Consider the 6 crystals that contain niobium in the table below, whose band gaps have been obtained from PBE+D2 calculations run in Quantum ESPRESSO 7.5. The crystal structures used here had been relaxed beforehand with another method, r2SCAN. Only the mean atomic mass does not stem from the calculations, since the formula already determines it.

| crystal | structure | band gap (eV) | mean atomic mass (u) |
|---|---|---|---|
| Nb2O5 | Pbam | 2.649 | 38.0 |
| Nb2O5 | Pmmn | 2.312 | 38.0 |
| Nb2O5 | P2/m | 1.712 | 38.0 |
| Nb2O5 | I4/mmm | 1.079 | 38.0 |
| NbVCN | R3m | 0.000 | 42.5 |
| Nb3AsP2 | Cm | 0.000 | 69.3 |

If we order the crystals by mean atomic mass, the band gap mostly decreases along the list, so a higher mean atomic mass tends to come with a smaller band gap.